Carbon-doped crystals, calculated change in volume per atom and distance to the site's neighbours

This table contains 12 carbon-doped crystals and their change in volume per atom and distance to the site's neighbours, each calculated with PBEsol in Quantum ESPRESSO 7.5.

```
crystal,crystal structure,defect,change in volume (%),mean distance to neighbours (Å)
Si2GeN4,R3m,"C-doped, cell of 28 atoms",1.1,1.9242
Al2GaN3,P3m1,"C-doped, cell of 24 atoms",1.5,1.9596
Ti2TaWN4,P3m1,"C-doped, cell of 32 atoms",0.4,2.1700
ZrN,NiAs type,"C-doped, +0.8% biaxial strain in the (0001) plane, cell of 36 atoms",0.1,2.2846
ScInN2,P2/m,"C-doped, cell of 24 atoms",0.9,2.2920
V3Ga3N8,P-6,"C-doped, cell of 28 atoms",0.6,1.9045
ZnSiN2,P3m1,"C-doped, cell of 36 atoms",0.3,1.7335
SiB3,Imma,"C-doped, cell of 32 atoms",-0.9,1.7683
WMo3N4,Fmm2,"C-doped, cell of 24 atoms",0.2,2.1598
GaInN2,P3m1,"C-doped, cell of 36 atoms",0.5,1.9992
AlGaInN3,P3m1,"C-doped, cell of 36 atoms",0.4,2.0673
CaGaN,P4/nmm,"C-doped, cell of 24 atoms",1.4,1.8610
```

The largest change in volume per atom in the table belongs to C-doped Al2GaN3, at 1.5 %. The smallest change in volume per atom belongs to C-doped SiB3, at -0.9 %. No consistent relation between the change in volume per atom and the distance to the site's neighbours is apparent here. The 5 crystals that contain gallium have a mean change in volume per atom of 0.9 %, the others one of 0.3 %.